**Summary of mean nearest-neighbour distance, transverse speed of sound, elastic constant C33 and longitudinal speed of sound for crystals that contain silver**

For 14 crystals that contain silver, the mean nearest-neighbour distance, transverse speed of sound, elastic constant C33 and longitudinal speed of sound were calculated in UPET 0.3.1 with PET-OMat-S, and the table collects the results.

| crystal | mean nearest-neighbour distance (Å) | transverse speed of sound (km/s) | C33 (GPa) | longitudinal speed of sound (km/s) |
|---|---|---|---|---|
| Co6Ag (P-3m1) | 2.4611 | 2.7 | 283.56 | 5.3 |
| Al3FeNi3Ag (P4mm) | 2.4896 | 3.0 | 175.83 | 5.8 |
| Al2Co2Ag (R-3m) | 2.5347 | 2.7 | 251.79 | 5.3 |
| MgAg2SiTe4 (I-4) | 2.6588 | 1.7 | 50.47 | 3.4 |
| Al2CuAg2 (R3m) | 2.6670 | 2.2 | 181.58 | 4.5 |
| TiCuAg (P3m1) | 2.6992 | 2.0 | 190.65 | 4.4 |
| TiGa2Ag (I-4m2) | 2.7471 | 1.7 | 117.31 | 4.0 |
| Y2AgGe2 (P4/mbm) | 2.7624 | 2.7 | 133.57 | 4.6 |
| AgPdSn (I4/mmm) | 2.7868 | 1.7 | 120.56 | 3.7 |
| ZrAgGe2 (P4/nmm) | 2.7878 | 2.5 | 130.45 | 4.6 |
| VAg8 (I4/mmm) | 2.8989 | 1.5 | 93.74 | 3.5 |
| ZrAg (P4/nmm) | 2.9228 | 2.4 | 134.56 | 4.4 |
| MgAgSb (P4/nmm) | 2.9270 | 1.6 | 94.04 | 3.6 |
| In2AgSn (P4/mmm) | 3.1519 | 1.0 | 72.94 | 2.7 |

On the whole, the elastic constant C33 rose with the longitudinal speed of sound, though not in every case. Y2AgGe2 and TiCuAg went against this. Y2AgGe2 had the higher longitudinal speed of sound, 4.6 km/s against 4.4 km/s, but its elastic constant C33, 133.57 GPa, was lower than the 190.65 GPa of TiCuAg.